**Point defects in crystals that contain selenium: distance to the site's neighbours and change in volume per atom**

The table below gives the distance to the site's neighbours and change in volume per atom of 11 point defects in crystals that contain selenium, calculated with PBE+D3(BJ) in the unnamed code.

| crystal | crystal structure | defect | mean distance to neighbours (Å) | change in volume (%) |
|---|---|---|---|---|
| Al8Se5S3 | Pm | Sn-doped, cell of 32 atoms | 2.642 | -0.28 |
| TaSnSe4 | P-3m1 | 6.25% As | 2.587 | -0.57 |
| ZrTiSe2S2 | P3m1 | Br-doped, cell of 36 atoms | 2.787 | 1.07 |
| Mo4Te3Se2S3 | Cm | 25% P | 2.430 | -2.16 |
| In4TeSeS2 | P3m1 | Bi-doped, −1.5% biaxial strain in the (0001) plane, cell of 32 atoms | 2.922 | 0.76 |
| HfSe2 | CdI2 type | Nb-doped, cell of 27 atoms | 2.620 | -2.42 |
| Ga2Tl2TeSe3 | R3m | 8.33% Sb | 2.643 | 0.28 |
| InSe | P6_3/mmc | 6.25% Pb | 2.864 | 1.70 |
| SnSeS | P-3m1 | Bi-doped, −0.8% biaxial strain in the (0001) plane, cell of 24 atoms | 3.157 | 1.54 |
| BiSbTe2Se | Cm | Pb-doped, cell of 30 atoms | 3.147 | -0.39 |
| Ga3InTe2Se2 | P3m1 | I-doped, cell of 32 atoms | 2.953 | 0.29 |

As a rule, the crystals with a larger change in volume per atom also have a larger distance to the site's neighbours, though the rule is not strict. The tendency does not hold everywhere. Take Br-doped ZrTiSe2S2 and Pb-doped BiSbTe2Se: Br-doped ZrTiSe2S2 has the larger change in volume per atom, 1.07 % against -0.39 %, but its distance to the site's neighbours of 2.787 Å is smaller than the 3.147 Å of Pb-doped BiSbTe2Se. InSe with 6.25% Pb and I-doped Ga3InTe2Se2 likewise do not follow the tendency. With 1.70 %, InSe with 6.25% Pb has the larger change in volume per atom (compared with 0.29 % for I-doped Ga3InTe2Se2), but the distance to the site's neighbours of InSe with 6.25% Pb is smaller, 2.864 Å as opposed to 2.953 Å. Of all the crystals listed, Bi-doped SnSeS has the largest distance to the site's neighbours (3.157 Å) and Mo4Te3Se2S3 with 25% P the smallest (2.430 Å).